Values of band gap and formation energy in crystals of 5 elements

We computed the band gap and formation energy of 9 crystals of 5 elements at the PBEsol level in Quantum ESPRESSO 7.5, and the table gathers the values. The mean atomic mass listed alongside is simply derived from each formula.

```
crystal               band gap (eV)  mean atomic mass (u)  formation energy (eV/atom)
NaLiAl2Si4O12 (C2)            5.468                 19.41                      -2.848
BaPbIClF2 (Pm)                3.338                 90.81                      -2.415
Cs2NaLiH4O4 (Cm)              2.859                 30.31                      -1.349
Al3Ga2In3As6P2 (Pm)           0.717                 67.27                      -0.318
YZr3HfAlN2 (P3m1)             0.000                 74.51                      -1.056
ZrHfTi4V2Si8 (Cmmm)           0.000                 49.23                      -0.516
MnFe4Ni8PdPt2 (Fmm2)          0.000                 77.78                      -0.082
KSrNbBiO6 (F-43m)             0.000                 52.46                      -2.160
AlGa2InAs2N2 (Pmm2)           0.000                 57.39                      -0.184
```

The formation energy is highest for MnFe4Ni8PdPt2 (-0.082 eV/atom) and lowest for NaLiAl2Si4O12 (-2.848 eV/atom). As a rule, though not a strict one, the formation energy decreases as the band gap increases. The trend does not hold for Al3Ga2In3As6P2 and KSrNbBiO6. Although the band gap of Al3Ga2In3As6P2 is larger (0.717 eV versus 0.000 eV), its formation energy (-0.318 eV/atom) is higher than that of KSrNbBiO6 (-2.160 eV/atom). The mean formation energy is -2.119 eV/atom among the 3 entries that contain oxygen and -0.762 eV/atom among those that do not. It is worth keeping in mind that PBEsol usually yields band gaps smaller than the measured ones. Not all of these crystals are necessarily accessible in practice, since calculations of this kind cannot show whether they can be made, and some exist only on paper.